## Computed band gaps for crystals that contain zinc

Calculations with PBEsol+D3(BJ) in VASP supply the band gaps of 14 crystals that contain zinc, which the following table sets side by side. A prior relaxation with r2SCAN fixes the crystal structures used here. One column, the mean atomic mass, stands apart: the formula determines it, not the calculations.

| crystal | structure | mean atomic mass (u) | band gap (eV) |
|---|---|---|---|
| Zn2AsO5 | P-1 | 35.7 | 0.00 |
| ZnCuTe2 | P3m1 | 96.0 | 0.00 |
| Zn4Cd2Te2SeS3 | Cm | 76.4 | 0.24 |
| Zn4Cd2Te3S3 | Cm | 80.4 | 0.45 |
| BaSrZnP2 | Cmc2_1 | 70.5 | 0.58 |
| Zn2SiGeAs4 | I-4 | 66.4 | 0.60 |
| Zn4Cd2Se3S3 | Cm | 68.3 | 0.95 |
| Zn2SiGeP4 | I-4 | 44.4 | 1.09 |
| ZnSe | wurtzite | 72.2 | 1.21 |
| MgZn7Se2S6 | P3m1 | 52.0 | 1.49 |
| Zn2BeSe2S | P3m1 | 55.0 | 1.83 |
| MgZnO2 | C2/m | 30.4 | 1.96 |
| MgZnO2 | Pmc2_1 | 30.4 | 2.03 |
| MgZnO2 | Pmmn | 30.4 | 2.33 |

Split the table in two: 4 crystals contain magnesium and average a band gap of 1.95 eV, and the remaining ones average 0.69 eV. Sort the crystals by mean atomic mass, and their band gaps mostly run the other way. The trend does not hold for ZnSe and Zn2AsO5. The mean atomic mass of ZnSe (72.2 u) exceeds that of Zn2AsO5 (35.7 u), while the band gap of ZnSe (1.21 eV) is larger than the 0.00 eV of Zn2AsO5.